# Results for crystals that contain silver: degree of spin polarisation near the Fermi level, density of states near the Fermi level and net spin moment per atom

For 10 crystals that contain silver we calculated the degree of spin polarisation near the Fermi level, density of states near the Fermi level and net spin moment per atom with PBE in SIESTA, and the results are in the table below. The crystal structures had been relaxed with PBEsol before these calculations. The mean atomic mass is simply derived from the formula, so it does not depend on the calculations.

```
crystal           degree of spin polarisation (%)  DOS within 0.2 eV of the Fermi level (states/eV per atom)  net moment per atom (μB)  mean atomic mass (u)
TiAg3 (I4/mmm)                                 19                                                        0.7                      0.16                  92.9
CoCuAg2 (Ama2)                                 57                                                        0.7                      0.37                  84.6
K2MnAgF6 (Fm-3m)                              100                                                        0.2                      0.40                  35.5
CrAgO2 (R-3m)                                  84                                                        0.6                      0.58                  48.0
InCo3CuAg (P3m1)                               69                                                        1.4                      0.64                  77.2
CoAg (R-3m)                                    73                                                        1.0                      0.86                  83.4
Fe3Ag3Sb2 (P4mm)                               26                                                        0.5                      0.91                  91.8
LiMn2AgO4 (Pmm2)                               73                                                        0.3                      0.98                  36.1
Co5Ni4Ag (P3m1)                                69                                                        1.0                      1.13                  63.7
MnAgP (P-62m)                                  34                                                        0.9                      1.26                  64.6
```

There is a rough trend that the mean atomic mass is lower where the degree of spin polarisation near the Fermi level is higher. CoAg and Co5Ni4Ag do not follow this. The degree of spin polarisation near the Fermi level of CoAg is higher (73 % versus 69 %), but its mean atomic mass of 83.4 u is higher than the 63.7 u of Co5Ni4Ag. In terms of degree of spin polarisation near the Fermi level, TiAg3 sits at the low end with 19 % and K2MnAgF6 at the high end with 100 %.